Calculated elastic constant C13, elastic constant C11 and lattice parameter c of crystals of space group P-31m that contain oxygen

Listed below are the calculated elastic constant C13, elastic constant C11 and lattice parameter c of 8 crystals of space group P-31m that contain oxygen. The calculations were done with PBE in VASP.

\begin{tabular}{lrrr}
\hline
crystal & C13 (GPa) & C11 (GPa) & c (Å) \\
\hline
MnAs2O6 & 62 & 314 & 4.74 \\
CdAs2O6 & 63 & 298 & 4.99 \\
PdAs2O6 & 79 & 293 & 4.69 \\
CaAs2O6 & 50 & 285 & 5.16 \\
SrAs2O6 & 50 & 259 & 5.50 \\
PbAs2O6 & 57 & 252 & 5.56 \\
PbSb2O6 & 52 & 211 & 5.47 \\
BaNb2O6 & 44 & 196 & 5.75 \\
\hline
\end{tabular}

Looking down the table, one sees that the elastic constant C11 mostly runs opposite to the lattice parameter c: crystals with a larger lattice parameter c usually have a lower elastic constant C11. The trend does not hold for MnAs2O6 and PdAs2O6. Although MnAs2O6 has the larger lattice parameter c of the two (4.74 Å against 4.69 Å), its elastic constant C11 is higher than that of PdAs2O6 (314 GPa against 293 GPa). The elastic constant C11 is highest for MnAs2O6 (314 GPa) and lowest for BaNb2O6 (196 GPa).